Calculated basal-plane Drude plasma energy and density of states near the Fermi level of crystals of space group P-3m1 that contain gallium

Below you will find 7 crystals of space group P-3m1 that contain gallium. Their basal-plane Drude plasma energy and density of states near the Fermi level were computed with r2SCAN in the unnamed code.

```
crystal   basal-plane Drude plasma energy (eV)  DOS within 0.2 eV of the Fermi level (states/eV per atom)
LaAl2Ga2                                   4.4                                                      0.447
AlGa2Co2                                   5.0                                                      0.771
SrAl2Ga2                                   5.1                                                      0.456
CaAl2Ga2                                   5.6                                                      0.416
Ga3Ni2                                     6.0                                                      0.252
Ga3Pt2                                     6.0                                                      0.228
Ga3Ag2                                     7.7                                                      0.348
```

Among these crystals, AlGa2Co2 has the highest density of states near the Fermi level (0.771 states/eV per atom) and Ga3Pt2 the lowest (0.228 states/eV per atom). If you compare pairs of crystals, the one with the higher basal-plane Drude plasma energy mostly has the lower density of states near the Fermi level. An example that breaks the pattern: Ga3Ag2 (basal-plane Drude plasma energy 7.7 eV, density of states near the Fermi level 0.348 states/eV per atom) and Ga3Pt2 (basal-plane Drude plasma energy 6.0 eV, density of states near the Fermi level 0.228 states/eV per atom). Although the basal-plane Drude plasma energy of Ga3Ag2 is higher, its density of states near the Fermi level is higher. Taking only the 4 crystals that contain aluminium, the mean density of states near the Fermi level comes to 0.522 states/eV per atom. The rest of the table gives 0.276 states/eV per atom.